## Calculated electron affinity, ionisation energy and minimum direct gap of films that contain cadmium

This entry records calculated electron affinity, ionisation energy and minimum direct gap for 8 films that contain cadmium. All values were obtained with PBEsol+D3(BJ) as implemented in GPAW 26.7.0. All calculations start from geometries relaxed with PBEsol.

| crystal | crystal structure | film | electron affinity (eV) | ionisation energy (eV) | minimum direct gap (eV) |
|---|---|---|---|---|---|
| Cd2As2O7(110) | – | 11 Å, O at the surface | 5.260 | 7.2 | 2.118 |
| Cd2As2SO6(110) | – | 11 Å, S at the surface | 4.897 | 6.7 | 1.913 |
| Cd2As2SeO6(110) | – | 11 Å, Se at the surface | 4.630 | 6.2 | 1.594 |
| ZnCd2SeS2(010) | Imm2 | 12.1 Å | 4.307 | 5.8 | 1.468 |
| ZnCdSeS(11-20) | R3m | 8.1 Å | 4.130 | 5.9 | 1.748 |
| MgCdSe2(100) | Pmn2_1 | 8.5 Å | 4.083 | 6.1 | 2.005 |
| ZnBe3Cd2Te3Se3(10-10) | P31m | 6.1 Å | 3.546 | 5.7 | 2.117 |
| MgCdTeS(11-20) | P3m1 | 4.3 Å | 3.352 | 6.1 | 2.883 |

The ionisation energy ranges from 5.7 eV for ZnBe3Cd2Te3Se3(10-10) to 7.2 eV for Cd2As2O7(110). On the whole, the ionisation energy is higher where the electron affinity is larger, though the tendency is not strict. The tendency does not hold for ZnCd2SeS2(010) and MgCdTeS(11-20). Although the electron affinity of ZnCd2SeS2(010) is larger (4.307 eV, compared with 3.352 eV), its ionisation energy of 5.8 eV is lower than the 6.1 eV of MgCdTeS(11-20). Of the crystals in the table, 3 contain oxygen. Their mean ionisation energy is 6.7 eV, while that of the other crystals is 5.9 eV.